Collected here are the elastic constant C11 and shear modulus of 13 crystals of space group P3m1. None of the values is taken from experiment, since each was obtained in a PET-OMat-S+D3(BJ) calculation with UPET.

```
crystal,C11 (GPa),shear modulus (GPa)
In8Te3Se3S2,58.05,13.3
Ga4Te3Se,75.30,15.2
Zn2Hg2TeSe2S,68.59,16.4
Ga4In4Se5S3,76.09,16.4
Zn3CdTe2Se2,72.96,17.8
Al6Ga2Te2Se3S3,91.24,19.0
Zr2Sn3Se5S5,115.41,20.9
Ga4In4Sb4AsP3,93.73,27.0
Si6GeSn5,94.52,34.4
Al3SbAs2,117.15,35.0
Al3As2P,140.72,41.2
SrGaGeH,135.57,43.1
GaInN2,247.23,76.6
```

The calculated shear modulus reaches its largest value for GaInN2, namely 76.6 GPa, and its smallest for In8Te3Se3S2, namely 13.3 GPa. Crystals with a higher shear modulus tend to have a higher elastic constant C11 as well, although the trend is not strict.

One pair that departs from this trend is Zn2Hg2TeSe2S and Ga4Te3Se. Although the shear modulus of Zn2Hg2TeSe2S is higher (16.4 GPa compared with 15.2 GPa), its elastic constant C11 of 68.59 GPa is lower than the 75.30 GPa found for Ga4Te3Se. Splitting the table into the 7 crystals that contain selenium and the rest, we obtain mean shear modulus values of 17.0 GPa and 42.9 GPa, respectively.